Defect formation energy and density of states near the Fermi level for a set of nickel vacancies in crystals that contain silicon

For 15 nickel vacancies in crystals that contain silicon, we calculated the defect formation energy and density of states near the Fermi level with PBEsol, using Quantum ESPRESSO. The results are collected in the table below.

```json
[
  {"crystal": "NiMoSi", "crystal structure": "half-Heusler", "defect": "Ni vacancy, cell of 23 atoms", "defect formation energy (eV)": -1.46, "DOS within 0.4 eV of the Fermi level (states/eV per atom)": 0.934},
  {"crystal": "NaLaNi4Si2", "crystal structure": "P-6m2", "defect": "Ni vacancy (site 2 of 2), cell of 31 atoms", "defect formation energy (eV)": 0.68, "DOS within 0.4 eV of the Fermi level (states/eV per atom)": 0.635},
  {"crystal": "HfCoNiSi2", "crystal structure": "C2/m", "defect": "Ni vacancy, cell of 29 atoms", "defect formation energy (eV)": 1.29, "DOS within 0.4 eV of the Fermi level (states/eV per atom)": 0.584},
  {"crystal": "Ni3Si", "crystal structure": "P4/mmm", "defect": "Ni vacancy (site 2 of 2), +2% biaxial strain in the (001) plane, cell of 31 atoms", "defect formation energy (eV)": 1.08, "DOS within 0.4 eV of the Fermi level (states/eV per atom)": 0.557},
  {"crystal": "TiNiSi2", "crystal structure": "P4/mmm", "defect": "Ni vacancy, cell of 31 atoms", "defect formation energy (eV)": 1.09, "DOS within 0.4 eV of the Fermi level (states/eV per atom)": 0.474},
  {"crystal": "Ni2Si", "crystal structure": "Pnma", "defect": "Ni vacancy (site 1 of 2), cell of 23 atoms", "defect formation energy (eV)": 0.44, "DOS within 0.4 eV of the Fermi level (states/eV per atom)": 0.418},
  {"crystal": "TiNiSi4", "crystal structure": "R-3m", "defect": "Ni vacancy, cell of 23 atoms", "defect formation energy (eV)": 2.12, "DOS within 0.4 eV of the Fermi level (states/eV per atom)": 0.391},
  {"crystal": "NiSi", "crystal structure": "P2_13", "defect": "Ni vacancy, cell of 31 atoms", "defect formation energy (eV)": 1.15, "DOS within 0.4 eV of the Fermi level (states/eV per atom)": 0.375},
  {"crystal": "Co3NiSi4", "crystal structure": "R3", "defect": "Ni vacancy, cell of 31 atoms", "defect formation energy (eV)": 1.31, "DOS within 0.4 eV of the Fermi level (states/eV per atom)": 0.348},
  {"crystal": "NiPdSi4", "crystal structure": "R-3m", "defect": "Ni vacancy, cell of 23 atoms", "defect formation energy (eV)": 2.31, "DOS within 0.4 eV of the Fermi level (states/eV per atom)": 0.323},
  {"crystal": "Ni3RuSi8", "crystal structure": "Pm-3m", "defect": "Ni vacancy, cell of 23 atoms", "defect formation energy (eV)": 2.41, "DOS within 0.4 eV of the Fermi level (states/eV per atom)": 0.251},
  {"crystal": "CoNiSi4", "crystal structure": "P4/mmm", "defect": "Ni vacancy, cell of 23 atoms", "defect formation energy (eV)": 2.70, "DOS within 0.4 eV of the Fermi level (states/eV per atom)": 0.239},
  {"crystal": "CoNi3Si8", "crystal structure": "Pm-3m", "defect": "Ni vacancy, cell of 23 atoms", "defect formation energy (eV)": 2.62, "DOS within 0.4 eV of the Fermi level (states/eV per atom)": 0.234},
  {"crystal": "Be4NiSi", "crystal structure": "F-43m", "defect": "Ni vacancy, cell of 23 atoms", "defect formation energy (eV)": 2.35, "DOS within 0.4 eV of the Fermi level (states/eV per atom)": 0.229},
  {"crystal": "CoNi2Si6", "crystal structure": "Immm", "defect": "Ni vacancy, cell of 35 atoms", "defect formation energy (eV)": 2.61, "DOS within 0.4 eV of the Fermi level (states/eV per atom)": 0.214}
]
```

As a rule, the defect formation energy tends to be lower where the density of states near the Fermi level is higher. Against the tendency, the defect formation energy of the Ni vacancy in HfCoNiSi2 is higher than that of the Ni vacancy in Ni2Si (1.29 eV against 0.44 eV), even though the Ni vacancy in HfCoNiSi2 has the higher density of states near the Fermi level (0.584 states/eV per atom against 0.418 states/eV per atom). Comparing the Ni vacancy in CoNiSi4 with the Ni vacancy in Be4NiSi gives another case of this kind. The density of states near the Fermi level is higher for the Ni vacancy in CoNiSi4, 0.239 states/eV per atom against 0.229 states/eV per atom for the Ni vacancy in Be4NiSi, but the defect formation energy of the Ni vacancy in CoNiSi4, at 2.70 eV, is higher than the 2.35 eV found for the Ni vacancy in Be4NiSi. The Ni vacancy in CoNiSi4 has the highest defect formation energy in the table, 2.70 eV, and the Ni vacancy in NiMoSi the lowest, -1.46 eV. For the defect energies, the defects are taken as neutral and the atoms are exchanged with the pure elements.